Here you find calculated elastic constant C33, Poisson's ratio, lattice parameter a and transverse speed of sound for 7 crystals with the rutile structure. The method is MACE-MPA-0, and the program is MACE 0.3.16.

\begin{tabular}{lrrrr}
\hline
crystal & C33 (GPa) & Poisson's ratio & a (Å) & transverse speed of sound (km/s) \\
\hline
SiO2 & 682.52 & 0.2098 & 4.250 & 7.029 \\
TiO2 & 436.86 & 0.2778 & 4.647 & 5.003 \\
Ti2N & 436.95 & 0.2665 & 4.943 & 4.805 \\
GeO2 & 474.80 & 0.2377 & 4.480 & 4.666 \\
VO2 & 344.71 & 0.3214 & 4.529 & 4.381 \\
NbO2 & 292.53 & 0.3572 & 4.986 & 3.584 \\
SnO2 & 355.13 & 0.2905 & 4.827 & 3.564 \\
\hline
\end{tabular}

Of all crystals in the table, NbO2 has the largest lattice parameter a (4.986 Å). SiO2 has the smallest lattice parameter a (4.250 Å). As a rule, a higher Poisson's ratio comes with a larger lattice parameter a. There may be exceptions. Not all crystals follow it. VO2 has a higher Poisson's ratio than Ti2N, 0.3214 versus 0.2665. Its lattice parameter a, however, is smaller: 4.529 Å versus 4.943 Å. Down one group, with all else fixed: SiO2 4.250 Å, GeO2 4.480 Å, SnO2 4.827 Å. The lattice parameter a increases at each step.